The table lists 9 crystals of space group P3m1. For each, it gives the longitudinal speed of sound, volume per atom and density. The values were calculated with PET-MAD-S 1.6 in UPET 0.3.1.

```json
[
  {"crystal": "Si5PbC6", "longitudinal speed of sound (km/s)": 8.551, "volume per atom (Å³)": 11.6, "density (g/cm³)": 5.005},
  {"crystal": "AlWCN", "longitudinal speed of sound (km/s)": 6.465, "volume per atom (Å³)": 11.7, "density (g/cm³)": 8.386},
  {"crystal": "NbGaN2", "longitudinal speed of sound (km/s)": 7.108, "volume per atom (Å³)": 12.3, "density (g/cm³)": 6.441},
  {"crystal": "AlCuAg", "longitudinal speed of sound (km/s)": 4.470, "volume per atom (Å³)": 14.8, "density (g/cm³)": 7.405},
  {"crystal": "GaCuSeS", "longitudinal speed of sound (km/s)": 4.596, "volume per atom (Å³)": 20.6, "density (g/cm³)": 4.918},
  {"crystal": "La2InAu2Ge", "longitudinal speed of sound (km/s)": 3.334, "volume per atom (Å³)": 25.2, "density (g/cm³)": 9.441},
  {"crystal": "In4SbAs2P", "longitudinal speed of sound (km/s)": 4.028, "volume per atom (Å³)": 29.2, "density (g/cm³)": 5.411},
  {"crystal": "Zn3Hg3Te5Se", "longitudinal speed of sound (km/s)": 3.139, "volume per atom (Å³)": 31.0, "density (g/cm³)": 6.771},
  {"crystal": "CdHg2Te3", "longitudinal speed of sound (km/s)": 2.654, "volume per atom (Å³)": 35.4, "density (g/cm³)": 7.006}
]
```

A higher longitudinal speed of sound generally went with a smaller volume per atom. This was a tendency, not a strict rule. Compare NbGaN2 with AlWCN. The longitudinal speed of sound of NbGaN2 was 7.108 km/s, that of AlWCN was 6.465 km/s. The volume per atom came to 12.3 Å³ and 11.7 Å³. So the volume per atom of NbGaN2 was larger, against the tendency. Of all the crystals, Si5PbC6 reached the highest longitudinal speed of sound: 8.551 km/s. CdHg2Te3 had the lowest longitudinal speed of sound: 2.654 km/s.